Crystals that contain indium: calculated density of states near the Fermi level, density, formation energy and volume per atom

For 10 crystals that contain indium, the table reports density of states near the Fermi level, density, formation energy and volume per atom as obtained from calculations with PBEsol. These calculations were carried out in the unnamed code.

```
crystal,DOS within 0.2 eV of the Fermi level (states/eV per atom),density (g/cm³),formation energy (eV/atom),volume per atom (Å³)
InNi2Ag (F-43m),0.615,9.899,0.092,14.261
InP3 (R-3m),0.126,4.407,-0.104,19.569
In4AuPd (P4/mmm),0.330,9.466,-0.333,22.298
LiIn2BiSe2 (I-4m2),0.115,5.683,-0.481,29.392
InAg6Sn (P4/mmm),0.305,10.172,-0.039,17.973
LiIn2Sn (Heusler),0.644,6.111,-0.093,24.137
In2Au (antifluorite),0.347,10.159,-0.251,23.244
In2PCl (R-3m),0.382,5.110,-0.328,24.051
HfIn2PbO4 (P-3m1),0.268,6.921,-1.596,20.374
InP2BrO4 (P4/mmm),0.124,5.228,-1.030,12.732
```

LiIn2BiSe2 shows the largest volume per atom in the table, with 29.392 Å³. InP2BrO4 lies at the other end, with 12.732 Å³. The density varies without a clear dependence on the volume per atom. Density is the mean atomic mass divided by the volume per atom. With mass in u and volume in Å³, multiplying by 1.6605 gives g/cm³.